# Table of volume per atom, density and formation energy for crystals that contain lithium

For each of 17 crystals that contain lithium the table gives volume per atom, density and formation energy from MACE-MPA-0 calculations run in MACE.

```
crystal            structure  volume per atom (Å³)  density (g/cm³)  formation energy (eV/atom)
Li2AlGaO4               C2/m                 8.711              4.2                     -2.4726
Li3SbO4               I4/mmm                 9.586              4.5                     -1.9406
LiInO2                P4/mmm                10.643              6.0                     -1.4456
Li4Al3GaO8                C2                11.132              2.9                     -2.6905
LiTaO3                P4/mbm                11.657              6.7                     -2.7857
Na2Li2TaNb3O12            R3                11.900              5.0                     -2.6572
Li2ScRhO4              P-3m1                12.639              3.7                     -2.0906
LiNb2O5                 Pmmn                12.886              4.4                     -2.5574
LiCuBi2O6                R32                13.335              7.3                     -1.1266
LiNbO3                  P4mm                13.427              3.7                     -2.5892
Sr3LiIrO6               R-3c                14.085              6.0                     -2.2754
LiZnFe2As2              Pmma                14.507              6.4                     -0.2732
Li6CoCl8               Fm-3m                18.488              2.3                     -1.6625
SrLi2Nb2S7            I4/mmm                20.438              3.5                     -1.0769
LiTbBi          half-Heusler                24.497              8.5                     -0.4049
NaLiCu2Se2              Immm                25.908              3.4                     -0.5363
LiCuHgI4                P222                37.260              5.0                     -0.6683
```

Of all entries, LiTbBi reaches the highest density, 8.5 g/cm³, while Li6CoCl8 has the lowest density, 2.3 g/cm³. No pattern connecting formation energy and density emerges from this table.